The table lists 12 point defects in crystals that contain gallium with their maximum gap near the Fermi level, change in volume per atom and distance to the site's neighbours. All values come from PBEsol calculations run in GPAW 26.7.0.

```
crystal      crystal structure                      defect  max. gap near the Fermi level (eV)  change in volume (%)  mean distance to neighbours (Å)
Ga3AlAs4                    Pm  Si-doped, cell of 32 atoms                                 0.6                 -0.03                           2.4011
AlGa5As6                  P3m1  In-doped, cell of 48 atoms                                 0.4                  0.88                           2.5789
GaAlAs2                     Cm  Ge-doped, cell of 36 atoms                                 0.4                  0.69                           2.5033
LiGa2AgTe4                 I-4   K-doped, cell of 32 atoms                                 1.1                  3.68                           3.1311
LiGaSe2                 Pna2_1  Br-doped, cell of 32 atoms                                 1.6                  1.59                           2.6481
LiGaTe2                  I-42d  Al-doped, cell of 40 atoms                                 1.7                  0.05                           2.6198
AlGaIn2As4                 I-4  Be-doped, cell of 32 atoms                                 0.5                 -1.85                           2.2787
Ga2GeS                   I-42d  As-doped, cell of 32 atoms                                 0.5                  0.85                           2.4785
Al2Ga2InAs5                R3m                    6.67% Ge                                 0.3                  0.23                           2.4551
AlGa2As3                  P3m1  Se-doped, cell of 24 atoms                                 0.6                  1.13                           2.5634
AlGaS3                     R-3                      25% Si                                 1.2                 -0.65                           2.4113
GaAs               zinc blende                      25% Si                                 0.6                 -0.58                           2.4154
```

In the table, K-doped LiGa2AgTe4 has the largest change in volume per atom. That value is 3.68 %. At the other end sits Be-doped AlGaIn2As4, with -1.85 %. Put the distance to the site's neighbours next to the change in volume per atom. Where the distance to the site's neighbours is larger, the change in volume per atom is mostly larger as well. Al-doped LiGaTe2 and As-doped Ga2GeS break the pattern. The distance to the site's neighbours of Al-doped LiGaTe2 is larger: 2.6198 Å against 2.4785 Å. But its change in volume per atom is smaller: 0.05 % against 0.85 %.